Listed below are 10 point defects in crystals that contain selenium with their change in volume per atom and distance to the site's neighbours, each worked out in the unnamed code with PBE+D3(BJ).

| crystal | crystal structure | defect | change in volume (%) | mean distance to neighbours (Å) |
|---|---|---|---|---|
| ZrTi2Se5S | P3m1 | 20% Bi | 4.01 | 3.03 |
| BiSbSe3 | R3m | 14.3% Cd, −0.5% biaxial strain in the (0001) plane | −0.57 | 2.88 |
| ZrSn2SeS5 | P3m1 | 5% As | 0.75 | 2.73 |
| GaInTeSe | R3m | 25% Si | −0.81 | 2.65 |
| InSe | P6_3/mmc | Cd-doped, −4.5% biaxial strain in the (0001) plane, cell of 32 atoms | −1.91 | 2.65 |
| Pt3Se4S2 | P3m1 | 6.25% Br | 1.01 | 2.62 |
| NbWSe4 | P-6m2 | 25% Cl | −2.64 | 2.57 |
| Sn4Se3S5 | Pm | 12.5% Nb | −0.37 | 2.54 |
| Mo4Se5S3 | Cm | W-doped, cell of 24 atoms | 0.11 | 2.50 |
| MoSe2 | R3m | 4.17% Cl, −0.75% biaxial strain in the (0001) plane | −0.11 | 2.47 |

Sorting by distance to the site's neighbours leaves the change in volume per atom scattered without a clear pattern. The mean change in volume per atom is 1.10 % among the 5 crystals that contain sulfur, compared with −1.21 % among the rest.